## Calculated maximum atomic spin moment and density of states near the Fermi level for point defects in crystals that contain chromium

The table below lists the maximum atomic spin moment and density of states near the Fermi level of 9 point defects in crystals that contain chromium, calculated with PBE in VASP 6.6.1. These values were computed on structures that had already been relaxed with PBEsol.

| crystal | crystal structure | defect | max. spin moment of an atom (μB) | DOS within 0.4 eV of the Fermi level (states/eV per atom) |
|---|---|---|---|---|
| CrFeB4 | P-6m2 | B vacancy (site 1 of 2), cell of 23 atoms | 0.820 | 0.508 |
| CrB2 | P6/mmm | B vacancy, cell of 23 atoms | 0.953 | 0.594 |
| NbCrWN3 | P3m1 | 25% Sb | 1.929 | 0.483 |
| CrW4N5 | Amm2 | 10% O | 2.031 | 0.568 |
| Ti2CrN3 | Immm | 25% Bi | 2.470 | 0.403 |
| CrMo3N4 | P-6m2 | Mn-doped, cell of 32 atoms | 2.470 | 0.529 |
| Cr2GaAuO4 | C2/m | 25% Rh, −1% biaxial strain in the (001) plane | 2.751 | 0.185 |
| NbCrMo2N4 | P-6m2 | Fe-doped, cell of 32 atoms | 2.962 | 0.405 |
| Cr5P4I4 | P3m1 | I-on-Cr antisite (site 3 of 3), cell of 26 atoms | 3.186 | 0.353 |

- There is a general tendency for the maximum atomic spin moment to fall as the density of states near the Fermi level rises, though not in every case.
- CrW4N5 with 10% O and the B vacancy in CrFeB4 go against this. The density of states near the Fermi level of CrW4N5 with 10% O is higher (0.568 states/eV per atom against 0.508 states/eV per atom), but its maximum atomic spin moment is larger than that of the B vacancy in CrFeB4 (2.031 μB against 0.820 μB).
- Mn-doped CrMo3N4 and NbCrWN3 with 25% Sb go against the tendency as well: Mn-doped CrMo3N4 has the higher density of states near the Fermi level (0.529 states/eV per atom against 0.483 states/eV per atom), yet its maximum atomic spin moment of 2.470 μB is larger than the 1.929 μB of NbCrWN3 with 25% Sb.
- The lowest density of states near the Fermi level belongs to Cr2GaAuO4 with 25% Rh, at 0.185 states/eV per atom. The highest belongs to the B vacancy in CrB2, at 0.594 states/eV per atom.